For 9 crystals that contain oxygen, band gaps were calculated with LDA in Quantum ESPRESSO and are given in the table. Relaxation of the structures had been done with PBE, ahead of the calculations listed here. The mean atomic mass came from the formula, not from the calculations.

```
crystal            mean atomic mass (u)  band gap (eV)
Rb6ScAlO6 (Cm)                     48.6           2.30
ZrHfS2O2 (Cmmm)                    61.0           0.00
Ba3SrBr4O2 (Cm)                    85.1           3.07
CaMgPt6O8 (Pm-3)                   85.2           0.00
HfWO4 (P4/mmm)                     71.1           0.00
Y2GeSnO7 (Cm)                      43.7           3.14
Mg2Zn2CoO5 (Imm2)                  31.8           0.00
W2MoO9 (Cmmm)                      50.6           0.21
ZrTiO4 (Pc)                        33.8           2.81
```

The band gap and the mean atomic mass did not follow each other in any clear way here.